Computed minimum direct gaps of selected crystals that contain titanium

We computed the minimum direct gaps of 12 crystals that contain titanium with revPBE in SIESTA. The values are listed below. The crystal structures used here had been relaxed beforehand with PBE. No calculation is needed for the mean atomic mass, which follows from the formula.

<table>
<tr><th>crystal</th><th>structure</th><th>minimum direct gap (eV)</th><th>mean atomic mass (u)</th></tr>
<tr><td>TiSnPb2O6</td><td>Pmm2</td><td>1.8</td><td>68</td></tr>
<tr><td>Ba2TiSnO6</td><td>P4/mmm</td><td>2.5</td><td>54</td></tr>
<tr><td>CaTiSnPbO6</td><td>I-4</td><td>2.4</td><td>51</td></tr>
<tr><td>SrTi2PbO6</td><td>I-42m</td><td>1.9</td><td>49</td></tr>
<tr><td>Ba2SrTi3O9</td><td>P4/mmm</td><td>2.0</td><td>43</td></tr>
<tr><td>BaSrTi2O6</td><td>P4/mmm</td><td>2.0</td><td>42</td></tr>
<tr><td>ZrHfTi2O8</td><td>C222</td><td>2.2</td><td>41</td></tr>
<tr><td>ZrHfTi2O8</td><td>Pm</td><td>2.1</td><td>41</td></tr>
<tr><td>TiAl2PbO6</td><td>P4/mmm</td><td>0.9</td><td>41</td></tr>
<tr><td>SrCaTi2O6</td><td>P4/mmm</td><td>2.1</td><td>32</td></tr>
<tr><td>ZrTi3O8</td><td>Cm</td><td>2.9</td><td>30</td></tr>
<tr><td>TiSiO4</td><td>I4_1md</td><td>1.5</td><td>23</td></tr>
</table>

The minimum direct gap does not follow the mean atomic mass in any obvious way here. At the two ends of the range in minimum direct gap are ZrTi3O8, with 2.9 eV, and TiAl2PbO6, with 0.9 eV.